The table lists 8 crystals that contain oxygen with their transverse speed of sound, elastic constant C44 and band gap. All values were calculated with PBEsol in VASP 6.6.1. Expect PBEsol band gaps to be smaller than measured ones, as a rule.

```
crystal,structure,transverse speed of sound (km/s),C44 (GPa),band gap (eV)
LiTiO2,P4/mmm,5.613,139.54,0.0
CaO,rock salt,4.842,76.74,3.5
NaTi2BiO6,Fm-3m,3.954,86.08,1.5
CaTa2O6,P-31m,2.753,42.87,4.2
Ba3In2Cl2O5,I4/mmm,2.375,24.67,1.6
RbIO3,R3m,1.941,18.51,2.4
Cs3NbO8,I-42m,1.599,8.30,2.9
CaAg2GeO4,I-42m,1.261,3.98,0.3
```

The highest elastic constant C44 belongs to LiTiO2, with 139.54 GPa. The lowest elastic constant C44 belongs to CaAg2GeO4, with 3.98 GPa. Crystals with a higher elastic constant C44 tend to have a higher transverse speed of sound as well. The rule is not strict. Compare NaTi2BiO6 and CaO. NaTi2BiO6 has the higher elastic constant C44, 86.08 GPa against 76.74 GPa. But its transverse speed of sound, 3.954 km/s, is lower than the 4.842 km/s of CaO.